## Films with (11-20) faces that contain oxygen: surface energy and mean nearest-neighbour distance

For 18 films with (11-20) faces that contain oxygen, this entry gives surface energy and mean nearest-neighbour distance as obtained from PET-OMat-S calculations in UPET.

```
crystal	crystal structure	film	surface energy (J/m²)	mean nearest-neighbour distance (Å)
LiNbO3(11-20)	R3c	5.2 Å	0.807	1.897
KBrO3(11-20)	R3m	15.1 Å	0.103	1.910
LiTaO3(11-20)	R3c	7.7 Å	1.263	1.916
ZnAlInO4(11-20)	R3m	8.2 Å	1.046	1.924
CoPtO2(11-20)	R-3m	5.6 Å	1.436	1.931
WO3(11-20)	P6/mmm	12.3 Å	1.254	1.933
MgGaInO4(11-20)	R3m	6.7 Å	1.082	1.969
CrAuO2(11-20)	R-3m	6.1 Å	1.210	1.974
LaAlO3(11-20)	R-3c	10.7 Å	1.156	1.985
NaCoO2(11-20)	R-3m	7.2 Å	1.087	2.005
BaNiO3(11-20)	P6_3mc	5.6 Å	0.846	2.018
LaGaO3(11-20)	R-3c	8.4 Å	0.855	2.040
MgNiO2(11-20)	R-3m	8.9 Å	2.068	2.044
NaRuO2(11-20)	R-3m	4.7 Å	1.144	2.066
NaScO2(11-20)	R-3m	6.3 Å	1.319	2.094
SrBi2O6(11-20)	P-31m	5.6 Å	0.849	2.117
La3LuO6(11-20)	P3m1	3.9 Å	0.806	2.186
KGdO2(11-20)	R-3m	5.2 Å	1.061	2.376
```

The mean nearest-neighbour distance gives little guide to the surface energy here.